Summary: maximum atomic spin moment and maximum gap near the Fermi level of point defects in crystals that contain sulfur

For 10 point defects in crystals that contain sulfur I computed the maximum atomic spin moment and maximum gap near the Fermi level with HSE03 in VASP. The table gives the results. Before these calculations, the structures were relaxed with PBEsol.

| crystal | crystal structure | defect | max. spin moment of an atom (μB) | max. gap near the Fermi level (eV) |
|---|---|---|---|---|
| CaSO4 | Cmcm | 25% Y | 0.7 | 7.0 |
| CsCSN | Pnma | 12.5% B | 0.4 | 3.7 |
| La2SO2 | P-3m1 | La vacancy, cell of 29 atoms | 0.3 | 3.5 |
| AlGa5Se3S3 | – | Se-on-Ga antisite (next to 1 Al, 2 S and 1 Se), sheet, cell of 36 atoms | 0.2 | 1.9 |
| Al2SeS | – | Al vacancy (next to 1 Al and 3 S), sheet, cell of 35 atoms | 0.1 | 1.9 |
| MoS2 | – | 7.14% Sb, sheet | 0.2 | 1.8 |
| Cd5SeS4 | Cm | Mn-doped, cell of 30 atoms | 4.4 | 1.6 |
| Cd3SeS2 | Cm | Cd vacancy (site 5 of 6), cell of 35 atoms | 0.2 | 1.6 |
| BaFe2S4 | P6_322 | Co-doped, cell of 28 atoms | 3.5 | 1.3 |
| Ge4Se3S | – | P-doped, sheet, cell of 32 atoms | 0.1 | 0.9 |

Across these crystals, the maximum atomic spin moment shows no clear dependence on the maximum gap near the Fermi level.